## Computed maximum gap near the Fermi level and defect formation energy of point defects in crystals that contain silicon

This table gives the maximum gap near the Fermi level and defect formation energy of 7 point defects in crystals that contain silicon. The values are results of calculations with r2SCAN in GPAW.

| crystal | crystal structure | defect | max. gap near the Fermi level (eV) | defect formation energy (eV) |
|---|---|---|---|---|
| SiGe4SnN8 | C2/m | N vacancy (next to 3 Ge and 1 Si), cell of 27 atoms | 0.3 | 3.0 |
| SrCaSi | Pnma | Ca-on-Sr antisite, cell of 24 atoms | 0.7 | 0.1 |
| TiSiC2 | P3m1 | C-on-Si antisite (site 2 of 2), cell of 32 atoms | 1.1 | 5.0 |
| Zr3Si3N8 | R3 | N vacancy (next to 1 Si), cell of 27 atoms | 1.3 | 3.4 |
| GeSiC2 | P-4m2 | C vacancy (next to 4 Si), cell of 31 atoms | 1.3 | 4.9 |
| SiO2 | P4_12_12 | O vacancy, cell of 23 atoms | 6.2 | 1.0 |
| SiCO4 | P2_1 | O vacancy (site 2 of 4), cell of 23 atoms | 6.3 | 4.6 |

At the top of the range lies the O vacancy in SiCO4, with a maximum gap near the Fermi level of 6.3 eV. At the bottom lies the N vacancy in SiGe4SnN8, with 0.3 eV. The table gives no sign of a clear link between the maximum gap near the Fermi level and the defect formation energy. We treat neutral defects only. The energies assume that atoms are exchanged with the pure elements.